Crystals that contain arsenic: band gaps

We consider here 10 crystals that contain arsenic, whose band gaps were computed with r2SCAN in VASP 6.6.1 and are listed in the table that follows. Structural relaxation had been carried out in advance with r2SCAN+D3(BJ). Unlike the other columns, the mean atomic mass is fixed by the formula alone and was not calculated.

| crystal | structure | band gap (eV) | mean atomic mass (u) |
|---|---|---|---|
| As3H5O10 | P-1 | 4.09 | 22 |
| AlB4As2N3 | Cm | 0.94 | 26 |
| AlBAsN | P-6m2 | 0.84 | 32 |
| Al2AsN | P3m1 | 0.00 | 36 |
| CuAs2O4 | P4_2/mbc | 1.55 | 40 |
| AlB3As4 | Pmm2 | 0.24 | 45 |
| As4SeS | Pc | 0.00 | 68 |
| As3PSe6 | Pm | 0.29 | 73 |
| Sb2AsTeSe | C2/m | 0.00 | 105 |
| W4As4I3Br | Pm | 0.00 | 125 |

The band gap and the mean atomic mass broadly move in opposite directions: where the one is larger, the other is usually lower. The tendency does not hold for As3PSe6 and Al2AsN. Although the band gap of As3PSe6 is larger (0.29 eV as against 0.00 eV), its mean atomic mass of 73 u is higher than the 36 u of Al2AsN. Another case of this kind concerns CuAs2O4 and AlBAsN. Although the band gap of CuAs2O4 is larger (1.55 eV, as opposed to 0.84 eV for AlBAsN), its mean atomic mass is higher, namely 40 u against 32 u.